Calculated mean nearest-neighbour distance, density and elastic constant C11 of 7 crystals of space group I4/mmm. Method PET-OMAD-S, program UPET.

| crystal | mean nearest-neighbour distance (Å) | density (g/cm³) | C11 (GPa) |
|---|---|---|---|
| Ta3Pt4 | 2.7079 | 19.366 | 298.8 |
| HfPt2 | 2.7671 | 18.749 | 239.0 |
| Ti2WN3 | 2.1019 | 9.345 | 473.4 |
| SrSnBi2 | 3.4312 | 8.631 | 53.0 |
| Pb5SeS4 | 2.9442 | 7.853 | 85.2 |
| ScCu2 | 2.6353 | 6.556 | 134.4 |
| Al6Cu2Ru | 2.4895 | 4.500 | 158.0 |

Of all entries, Ti2WN3 has the highest elastic constant C11 and SrSnBi2 the lowest elastic constant C11, with 473.4 GPa and 53.0 GPa. Elastic constant C11 tends to fall as mean nearest-neighbour distance rises in this table. Ta3Pt4 and Al6Cu2Ru go against this. Ta3Pt4 has the larger mean nearest-neighbour distance (2.7079 Å against 2.4895 Å) but a higher elastic constant C11 (298.8 GPa against 158.0 GPa).